Here we give calculated density, mean nearest-neighbour distance and band gap for 11 crystals that contain iodine. All values come from PBEsol runs in the unnamed code.

| crystal | structure | density (g/cm³) | mean nearest-neighbour distance (Å) | band gap (eV) |
|---|---|---|---|---|
| MgHf2IN3 | P4/mmm | 8.873 | 2.2786 | 0.00 |
| K2ICl | P4/mmm | 2.657 | 3.3495 | 4.22 |
| KLiIBr | R3m | 3.478 | 2.9971 | 3.58 |
| LiTlIBr | R3m | 5.847 | 2.9726 | 1.80 |
| AgIO4 | I4_1/a | 6.051 | 1.9243 | 0.00 |
| Hf2ZnIN3 | P4/mmm | 9.545 | 2.2884 | 0.00 |
| CsKICl | P4/mmm | 3.069 | 3.4243 | 3.94 |
| Cs5RbI6 | P-3m1 | 3.841 | 3.7802 | 3.88 |
| Bi4PIO4 | C2/m | 9.108 | 2.4163 | 0.26 |
| Rb2PdI6 | Fm-3m | 5.124 | 2.9520 | 0.00 |
| SbI | NiAs type | 7.000 | 3.2998 | 0.00 |

The largest mean nearest-neighbour distance in the table belongs to Cs5RbI6 (3.7802 Å), the smallest to AgIO4 (1.9243 Å). On the whole, entries whose band gap is larger also show a larger mean nearest-neighbour distance. Compare Bi4PIO4 and SbI: Bi4PIO4 has the larger band gap, 0.26 eV against 0.00 eV, yet its mean nearest-neighbour distance of 2.4163 Å is smaller than the 3.2998 Å found for SbI. K2ICl is another exception: its band gap of 4.22 eV is larger than the 3.88 eV of Cs5RbI6, yet its mean nearest-neighbour distance of 3.3495 Å is smaller than the 3.7802 Å of Cs5RbI6.